Calculated densities of states near the Fermi level for 16 crystals that contain copper are given in the table. The calculations used WC as implemented in FLEUR. The crystal structures had been relaxed with PBEsol before these calculations. The mean atomic mass requires no calculation beyond the formula itself.

| crystal | structure | mean atomic mass (u) | DOS within 0.2 eV of the Fermi level (states/eV per atom) |
|---|---|---|---|
| Cu2Sb | P4/nmm | 82.95 | 0.29 |
| CuMoN2 | P6_3/mmc | 46.88 | 0.94 |
| CoCu3 | R-3m | 62.39 | 0.66 |
| Zr3Cu4Ge2 | P-62m | 74.79 | 0.36 |
| Al2CuAg | P4mm | 56.34 | 0.37 |
| In4Cu | C2/m | 104.57 | 0.44 |
| AlCuIr | half-Heusler | 94.25 | 0.45 |
| Sc2V2CuPt | P4/mmm | 75.07 | 0.94 |
| NiCu2Pt | C2/m | 95.22 | 0.61 |
| AlCu2Pt | R-3m | 87.29 | 0.39 |
| CuAg3Au2Sn2 | Amm2 | 127.31 | 0.27 |
| Ni4CuAuSn2 | Amm2 | 91.59 | 0.59 |
| CoNiCuPt | Pmmm | 94.06 | 1.34 |
| NiCu3 | P-6m2 | 62.33 | 0.50 |
| Ni2CuPdSn4 | P2/m | 95.27 | 0.46 |
| Al2CuRu | P4/mmm | 54.64 | 0.30 |

Of the crystals listed, CoNiCuPt has the highest density of states near the Fermi level, at 1.34 states/eV per atom, while CuAg3Au2Sn2 has the lowest, at 0.27 states/eV per atom. In this set of crystals, the mean atomic mass and the density of states near the Fermi level do not appear to be related in any clear way.

For AlCuIr the mean atomic mass is 94.25 u, and for CoNiCuPt it is 94.06 u, so the two are close. Their densities of states near the Fermi level, however, are 0.45 states/eV per atom and 1.34 states/eV per atom. Averaged over the 4 crystals that contain platinum, the density of states near the Fermi level is 0.82 states/eV per atom. For the rest of the table the mean is 0.47 states/eV per atom.